For 13 crystals that contain strontium, the table gives the Debye temperature, bulk modulus and density. These are calculated values, obtained with MACE-MPA-0 in MACE.

```
crystal            structure  elastic Debye temperature (K)  bulk modulus (GPa)  density (g/cm³)
SrCaAg4O4                 C2                         151.75                  34             5.61
SrSnPb2               P4/mmm                         152.57                  33             8.29
SrCaCd4Sb4              C2/m                         162.21                  39             5.78
BaSrCuO3                Pmmm                         371.08                  88             5.70
Sr3Rh2O7              I4/mmm                         412.99                 124             5.91
BaSrRu2O6               Amm2                         438.89                 144             6.58
Ba2SrHf3O9              Pmm2                         471.79                 159             7.88
NaSrTa2O6               Cmmm                         475.97                 160             7.26
SrCaNb2O6               Pmm2                         484.67                 159             5.05
BaSr2Sn3O9              Cmmm                         496.10                 137             6.37
SrNbO3      cubic perovskite                         513.60                 172             5.59
SrGe2PbO6               R-3m                         524.40                 163             7.58
Sr2HfSiO6              Fm-3m                         598.71                 187             6.72
```

The density spans a range from 5.05 g/cm³ for SrCaNb2O6 up to 8.29 g/cm³ for SrSnPb2, which mark the lowest and highest values in the set. There is no clear trend linking the density to the Debye temperature in this set. For the 3 entries that contain calcium, the density averages 5.48 g/cm³. For all other entries the average is 6.79 g/cm³. With a density of 5.61 g/cm³, SrCaAg4O4 is close to SrNbO3 at 5.59 g/cm³. Their Debye temperatures are not close, though, at 151.75 K and 513.60 K.